Using UPET with PET-OMAD-S, the elastic constant C12, elastic constant C44 and lattice parameter a were calculated for 15 crystals with the bcc structure, and the results are collected in the table below.

| crystal | C12 (GPa) | C44 (GPa) | a (Å) |
|---|---|---|---|
| Rb | 4.3 | 1.75 | 5.53 |
| K | 6.1 | 3.10 | 5.21 |
| Sr | 9.6 | 15.09 | 4.67 |
| Na | 7.8 | 6.13 | 4.17 |
| Bi | 57.1 | 20.63 | 3.91 |
| In | 40.7 | 13.10 | 3.72 |
| Mg | 34.9 | 31.58 | 3.55 |
| Zr | 88.6 | 19.77 | 3.52 |
| Li | 13.1 | 9.83 | 3.43 |
| Ta | 163.4 | 29.54 | 3.28 |
| Nb | 123.0 | 15.66 | 3.27 |
| Au | 169.2 | 57.32 | 3.24 |
| Ag | 116.0 | 67.19 | 3.22 |
| Mo | 175.3 | 75.31 | 3.13 |
| Cr | 155.4 | 71.24 | 2.81 |

The elastic constant C44 and the elastic constant C12 seem to follow each other: in most cases, a crystal with a higher elastic constant C44 also has a higher elastic constant C12. Mg and Nb go against this tendency. Mg has the higher elastic constant C44 of the two (31.58 GPa against 15.66 GPa), but its elastic constant C12 (34.9 GPa) is lower than that of Nb (123.0 GPa). The highest elastic constant C44 is found for Mo and the lowest for Rb, with values of 75.31 GPa and 1.75 GPa.